Below are formation energy, mean nearest-neighbour distance, density and band gap for 6 crystals of three elements. The values were computed with rev-vdW-DF2, using VASP 6.6.1.

| crystal | structure | formation energy (eV/atom) | mean nearest-neighbour distance (Å) | density (g/cm³) | band gap (eV) |
|---|---|---|---|---|---|
| InNi2Au | P4/mmm | -0.116 | 2.699 | 12.2 | 0.00 |
| HfTeSe | P2_1/m | -1.073 | 2.736 | 7.6 | 0.00 |
| Nb2WS6 | P-6m2 | -1.111 | 2.454 | 5.4 | 0.00 |
| ZrHfSe4 | P2/m | -1.358 | 2.678 | 6.5 | 0.23 |
| Zn2GeTe3 | P3m1 | -0.194 | 2.691 | 5.1 | 0.72 |
| MgZnBr4 | P2/m | -1.413 | 2.649 | 4.4 | 3.14 |

The table shows a tendency toward a smaller band gap in crystals with a higher density. Compare ZrHfSe4 and Nb2WS6: density 6.5 g/cm³ against 5.4 g/cm³, band gap 0.23 eV against 0.00 eV. Here the higher density comes with a band gap that is larger.